This entry covers 11 crystals of space group Pmm2 that contain oxygen. Their Debye temperature and volume per atom were calculated with MACE-MPA-0+D3(BJ), using MACE.

| crystal | elastic Debye temperature (K) | volume per atom (Å³) |
|---|---|---|
| ZrHfSeO3 | 330.09 | 16.06 |
| Zn2Cd2GePbO8 | 342.31 | 12.88 |
| Zn2Cd2GeSnO8 | 396.75 | 12.55 |
| SrZr2PbO6 | 401.44 | 14.77 |
| BaHf2PbO6 | 412.71 | 14.52 |
| BaZr2PbO6 | 429.10 | 15.07 |
| BaSn2PbO6 | 429.23 | 14.22 |
| SrSn2PbO6 | 440.66 | 13.80 |
| KLaHf2O6 | 459.34 | 13.87 |
| KLaZr2O6 | 494.35 | 14.47 |
| BaSrZrTiO6 | 519.37 | 13.80 |

These data show no clear trend of Debye temperature with volume per atom. Of all entries, BaSrZrTiO6 shows the highest Debye temperature (519.37 K). The lowest Debye temperature belongs to ZrHfSeO3 (330.09 K).